### Calculated formation energy, bulk modulus, product of resistivity and mean free path and density of states near the Fermi level of crystals that contain copper

Calculated formation energy, bulk modulus, product of resistivity and mean free path and density of states near the Fermi level for 13 crystals that contain copper. Method: PBE. Code: VASP 6.6.1.

| crystal | structure | formation energy (eV/atom) | bulk modulus (GPa) | resistivity × mean free path (×10⁻¹⁶ Ω m²) | DOS within 0.2 eV of the Fermi level (states/eV per atom) |
|---|---|---|---|---|---|
| Al4CuRh | I422 | −0.4314 | 116.0 | 9.75 | 0.399 |
| Li3Cu | Cu3Au type | 0.0130 | 26.6 | 10.96 | 0.375 |
| AlCu3 | Cu3Au type | −0.1804 | 131.8 | 7.11 | 0.303 |
| AlCuWMo | F-43m | 0.1662 | 192.5 | 9.83 | 0.553 |
| CoNiCu | I4mm | 0.0632 | 174.5 | 6.99 | 0.930 |
| NiCuSn | I4/mmm | −0.1074 | 118.7 | 10.25 | 0.437 |
| CaCuO2 | P4/mmm | −1.7872 | 120.1 | 18.94 | 0.182 |
| TaCu2Ru | P4/mmm | −0.0203 | 200.3 | 11.14 | 0.652 |
| Cu3Pt | Cu3Au type | −0.1374 | 168.7 | 9.09 | 0.427 |
| AlNiCu2 | F-43m | −0.2697 | 147.7 | 6.84 | 0.410 |
| CuPdSn | I4/mmm | −0.2627 | 111.3 | 11.09 | 0.374 |
| Ta2AlCu | Pmmm | −0.0653 | 169.0 | 12.18 | 0.522 |
| CuPt3 | Cu3Au type | −0.1164 | 223.8 | 7.11 | 0.857 |

- Where the bulk modulus is higher, the density of states near the Fermi level is mostly higher as well.
- One case that does not fit: AlCu3 against Al4CuRh. The bulk modulus of AlCu3 is higher (131.8 GPa against 116.0 GPa). Its density of states near the Fermi level is lower (0.303 states/eV per atom against 0.399 states/eV per atom).
- Bulk modulus runs from 26.6 GPa for Li3Cu up to 223.8 GPa for CuPt3.